For 20 crystals that contain arsenic, the table gives the density and volume per atom that VASP yields at the PBE level. The mean atomic mass does not come from the calculations but follows from the formula. PBE usually gives volumes slightly larger than measured, and so densities slightly too low.

```
crystal,density (g/cm³),volume per atom (Å³),mean atomic mass (u)
RbHg4As3 (P4/mmm),8.4,27.608,139.07
Hf3As2S3 (P-62m),7.9,20.577,97.69
CdAs (rock salt),6.8,22.730,93.67
Ga7BiAs3N3 (R3m),5.9,19.288,68.84
Zn4As2S (P4/mmm),5.3,19.883,63.35
GaInAs2 (P1),5.2,26.581,83.60
GaInAs2 (P3m1),5.2,26.722,83.60
In7As5P2 (R3m),5.1,28.700,88.59
Al2In2SbAs2N (Pmm2),5.0,23.557,71.15
AlGaIn2SbAs3 (R3m),4.9,28.296,84.11
GaIn3AsP3 (Ima2),4.7,25.699,72.75
AlSbAsN (P3m1),4.6,21.248,59.42
AlGa3SbAsP2 (R3m),4.3,23.713,61.85
Al3Ga2BAs6 (P3m1),4.3,22.068,56.73
AlInAsP (Cm),4.2,24.763,61.92
Al2Ga2As2PN (Pm),4.1,19.596,48.53
Al3Sb3As5P (P3m1),4.1,28.870,70.98
Al2AsP (Pmmm),3.8,17.470,39.96
Al2Ga2AsP2N (Pm),3.8,18.987,43.04
Al2Ga2AsP3 (Pmm2),3.5,21.517,45.16
```

Where the density is higher, the mean atomic mass is usually higher too. One exception involves Ga7BiAs3N3 and AlGaIn2SbAs3. The density of Ga7BiAs3N3 is higher (5.9 g/cm³ against 4.9 g/cm³), but its mean atomic mass is lower (68.84 u against 84.11 u). The larger volume per atom of AlGaIn2SbAs3 explains why it is less dense than Ga7BiAs3N3 despite its heavier atoms: the volume per atom is 28.296 Å³ for AlGaIn2SbAs3 and 19.288 Å³ for Ga7BiAs3N3. For the 11 crystals that contain aluminium, the mean density is 4.2 g/cm³, while the remaining crystals average 6.1 g/cm³.